# Crystals of space group F-43m and their volume per atom, transverse speed of sound and elastic constant C44

In this section I turn to 9 crystals of space group F-43m. Their volume per atom, transverse speed of sound and elastic constant C44, as listed below, come from calculations with SevenNet-l3i5 that I carried out in SevenNet 0.13.0.

| crystal | volume per atom (Å³) | transverse speed of sound (km/s) | C44 (GPa) |
|---|---|---|---|
| MgZnAl4O8 | 9.8 | 4.9 | 131.8 |
| MgZnGa4O8 | 10.8 | 3.6 | 98.6 |
| MgAl4SnO8 | 10.9 | 2.7 | 24.7 |
| Zn4SiSnO8 | 11.1 | 2.6 | 59.8 |
| MgZnIn4O8 | 13.3 | 3.0 | 66.6 |
| BaNaZrTaO6 | 14.1 | 3.6 | 60.7 |
| HfGeO4 | 25.6 | 2.3 | 23.6 |
| MoTeBr | 26.1 | 1.6 | 14.6 |
| CsRbSnCl6 | 32.9 | 1.2 | 5.4 |

A higher transverse speed of sound goes, in most cases, with a higher elastic constant C44. I note an exception in MgAl4SnO8 and Zn4SiSnO8. Although MgAl4SnO8 has a higher transverse speed of sound (2.7 km/s) than Zn4SiSnO8 (2.6 km/s), its elastic constant C44 of 24.7 GPa is lower than the 59.8 GPa found for Zn4SiSnO8. I have separated the 4 crystals that contain magnesium from the rest. Their mean transverse speed of sound is 3.6 km/s, against 2.3 km/s for the others.